The table below contains 14 crystals that contain nitrogen, together with their density and elastic constant C33 as calculated in UPET with PET-OMat-S.

```
crystal     structure  density (g/cm³)  C33 (GPa)
Al3As2N         I-4m2            3.729        117
Ga4Sb2PN          R3m            5.171        120
CaHfN2         P4/nmm            6.435        186
ZnSi2GeN4         I-4            4.506        196
YInN2          P4/mmm            6.856        265
Mn6Ga2CN       P4/mmm            7.564        305
Y3Sc2AlN6        P3m1            5.138        366
Y2ScAlN4         R-3m            5.145        366
Hf2TiNb2N5        R3m            9.931        371
TiCrN2         P4/mmm            5.745        480
Hf2Nb2VN5      I4/mmm           10.058        536
Ti3Ta3C4N2       P4mm            9.949        574
WMo3N4          P-3m1           10.814        726
TaV4N5          P-6m2            8.276        833
```

Of all crystals listed, WMo3N4 has the highest density (10.814 g/cm³), while Al3As2N has the lowest (3.729 g/cm³). In most cases, the crystals with a higher density are also those with a higher elastic constant C33.

The tendency does not hold for every pair. For CaHfN2, the density is higher than for Y3Sc2AlN6 (6.435 g/cm³ and 5.138 g/cm³), but the elastic constant C33 is lower (186 GPa and 366 GPa). A further exception is Mn6Ga2CN. Its density of 7.564 g/cm³ is higher than the 5.745 g/cm³ of TiCrN2, yet its elastic constant C33, 305 GPa, is lower than that of TiCrN2 (480 GPa). Separating the 3 crystals that contain aluminium from the rest gives a mean density of 4.671 g/cm³ for the former and 7.755 g/cm³ for the latter.